We calculated the mean nearest-neighbour distance, energy above the bulk and band gap of 8 sheets that contain tellurium with r2SCAN+D3(BJ) in VASP and list the results below.

```
crystal             form  mean nearest-neighbour distance (Å)  energy above the bulk (J/m²)  band gap (eV)
CdPbTe2         2 layers                                2.881                         0.265            1.0
In2BiSbTe6  single layer                                2.966                         0.317            0.5
Zr4Te5Se3   single layer                                2.777                         0.345            0.0
InSbTe2S        2 layers                                2.847                         0.374            0.0
TaTeS           2 layers                                2.578                         0.474            0.0
ZrSiTe      single layer                                2.777                         0.507            0.0
WTeS        single layer                                2.523                         0.530            1.4
PtTe            3 layers                                2.596                         0.762            0.0
```

At the top of the mean nearest-neighbour distance scale stands In2BiSbTe6 with 2.966 Å, at the bottom WTeS with 2.523 Å. Ordered by energy above the bulk, the crystals fall roughly into the reverse order of mean nearest-neighbour distance. One departure from this trend concerns In2BiSbTe6 and CdPbTe2. Although the energy above the bulk of In2BiSbTe6 is higher (0.317 J/m² versus 0.265 J/m²), its mean nearest-neighbour distance is larger (2.966 Å versus 2.881 Å).